## Surface energy, mean nearest-neighbour distance and work function of films with (100) faces

The table lists 12 films with (100) faces with their surface energy, mean nearest-neighbour distance and work function. All values were calculated with PBEsol in SIESTA.

```
crystal       crystal structure    film  surface energy (J/m²)  mean nearest-neighbour distance (Å)  work function (eV)
Co4Ni(100)                 C2/m  10.6 Å                  3.247                                2.388                 4.3
NiRuMo(100)                C2/m   9.3 Å                  2.910                                2.489                 4.2
YPt(100)                   Pnma  10.4 Å                  1.656                                2.828                 1.9
NiPdGe2(100)             Pmn2_1   7.1 Å                  1.572                                2.380                 4.5
TiGaSb(100)                Fdd2   6.6 Å                  1.428                                2.680                 4.0
SrZnAu5(100)              I-4m2   3.6 Å                  1.416                                2.789                 4.5
Hf2In5(100)              P4/mbm  10.2 Å                  1.380                                2.954                 3.6
YAgSb2(100)              P4/nmm   6.4 Å                  1.127                                2.950                 4.2
LiLaBi2(100)             P4/nmm   6.8 Å                  1.031                                2.975                 2.8
CaIn(100)                I4/mmm  10.9 Å                  1.026                                3.187                 3.6
NaYBi(100)               I4/mmm   9.6 Å                  0.711                                3.142                 2.9
Sn4Pb(100)                I-4m2   4.7 Å                  0.461                                2.990                 3.9
```

- The largest mean nearest-neighbour distance belongs to CaIn(100), with 3.187 Å. The smallest mean nearest-neighbour distance belongs to NiPdGe2(100), with 2.380 Å.
- Here surface energy and mean nearest-neighbour distance mostly move in opposite directions. A higher surface energy usually comes with a smaller mean nearest-neighbour distance.
- NiRuMo(100) is an exception. Its surface energy is higher than that of NiPdGe2(100) (2.910 J/m² against 1.572 J/m²). Yet its mean nearest-neighbour distance is larger: 2.489 Å against 2.380 Å.